The substitution energy, change in volume per atom and distance to the site's neighbours of point defects in crystals that contain chromium

The table below lists the substitution energy, change in volume per atom and distance to the site's neighbours of 13 point defects in crystals that contain chromium, all calculated with PET-OMat-S in UPET.

```
crystal,crystal structure,defect,substitution energy (eV),change in volume (%),mean distance to neighbours (Å)
Cr23C6,Fm-3m,"Mn-doped, cell of 29 atoms",-0.039,-0.31,2.068
TiCrCo4,F-43m,"W-doped, cell of 24 atoms",1.014,-1.55,2.753
Cr2S3,R-3,"As-doped, cell of 30 atoms",1.462,-0.09,2.478
TaV4Cr,F-43m,"Mo-doped, cell of 24 atoms",0.391,-0.66,2.914
Cr,bcc,"Ti-doped, cell of 32 atoms",0.004,0.89,2.517
Cr2CuSe4,spinel,"Bi-doped, cell of 28 atoms",0.901,6.66,2.734
CrAgSeS,R3m,"P-doped, cell of 28 atoms",0.509,-1.26,2.491
CrMoN2,P6_3/mmc,"Sn-doped, cell of 32 atoms",4.511,1.58,2.301
NbCrN,P4/nmm,"W-doped, cell of 24 atoms",1.439,-0.74,2.163
Cr3Si,Pm-3n,"V-doped, cell of 32 atoms",-0.322,0.55,2.637
LiCrPBr,P3m1,"Se-doped, cell of 36 atoms",0.347,-1.23,2.654
Zr2CrB2,P4/mbm,"Hf-doped, cell of 30 atoms",-0.148,-0.28,2.635
CrMo3N4,P-3m1,"Co-doped, cell of 32 atoms",1.034,0.37,2.123
```

Between the distance to the site's neighbours and the change in volume per atom no clear relation can be seen in this table. The largest change in volume per atom in the table belongs to Bi-doped Cr2CuSe4 (6.66 %), the smallest to W-doped TiCrCo4 (-1.55 %).